Calculated formation energy, mean nearest-neighbour distance and density for crystals that contain tantalum

For this part of the report, 16 crystals that contain tantalum were calculated with PBE in the unnamed code, and their formation energy, mean nearest-neighbour distance and density are given in the table. The mean atomic mass followed from the formula and was therefore not one of the calculated results.

```
crystal      structure  mean atomic mass (u)  formation energy (eV/atom)  mean nearest-neighbour distance (Å)  density (g/cm³)
TaNb6C7           R-3m                 58.75                      −0.622                               2.2381              8.7
Ba3Hf2TaO9      P4/mmm                 72.93                      −3.159                               2.2505              8.3
LaTa2AgO7        I-4m2                 65.52                      −2.633                               2.0519              7.2
ZrHfTa2O8         Pmmm                 63.30                      −2.933                               2.0636              8.4
TaW2MoCN3         P3m1                 87.33                      −0.410                               2.1757             13.8
TaSi7C8            R3m                 29.60                      −0.157                               1.9126              4.5
TaIr3       Cu3Au type                189.40                      −0.681                               2.7739             20.8
TaVO5             C2/m                 44.56                      −2.486                               1.8078              5.6
TaVSe5            I4mm                 89.54                      −0.240                               2.3736              3.9
TaNbC               Pm                 95.29                      −0.606                               2.1947             11.2
TaNb2N3           Amm2                 68.13                      −1.136                               2.2284             10.3
Ta2Nb3N5          R-3m                 71.07                      −0.912                               2.1978             10.9
Ta3Se2            Aem2                140.16                      −0.541                               2.5987              9.6
LiTaS3             R3c                 56.81                      −0.982                               2.3846              4.9
La2TaPO8            Cm                 51.48                      −2.836                               1.9089              6.7
Ta3W4               R3                182.60                      −0.063                               2.7625             18.0
```

I found that a larger mean nearest-neighbour distance usually went together with a higher mean atomic mass. This did not hold for LiTaS3 and TaW2MoCN3. The mean nearest-neighbour distance of LiTaS3 was larger, 2.3846 Å against 2.1757 Å, yet its mean atomic mass was lower, 56.81 u against 87.33 u. At the top end, the mean nearest-neighbour distance of TaIr3 was 2.7739 Å. At the bottom end was TaVO5, with a mean nearest-neighbour distance of 1.8078 Å. Volumes calculated with PBE are usually a little larger than measured values, so the resulting densities are a little too low.